## Calculated effective electron mass, lattice parameter b and lattice parameter a for crystals of space group Amm2 that contain oxygen

The table holds calculated effective electron mass, lattice parameter b and lattice parameter a. It covers 6 crystals of space group Amm2 that contain oxygen. The calculations used TPSS in VASP.

```
crystal,electron mass (mₑ),b (Å),a (Å)
ScTaSn2O6,0.361,5.8449,8.057
Ba2ScTaO6,0.528,5.8296,8.328
ScTaGe2O6,0.536,5.8186,7.937
KLaTi2O6,0.627,5.5459,7.868
BaCaTi2O6,0.654,5.5854,7.855
ScTaPb2O6,0.777,5.8044,8.158
```

Of all entries, Ba2ScTaO6 has the largest lattice parameter a: 8.328 Å. At the other end is BaCaTi2O6, with 7.855 Å. As a rule, the lattice parameter b is larger where the lattice parameter a is larger. The rule is not strict. Compare Ba2ScTaO6 and ScTaSn2O6. The lattice parameter a of Ba2ScTaO6 is larger: 8.328 Å against 8.057 Å. But its lattice parameter b is smaller: 5.8296 Å against 5.8449 Å.

Some of these crystals exist only as calculations. Whether all of them can be made is not shown here.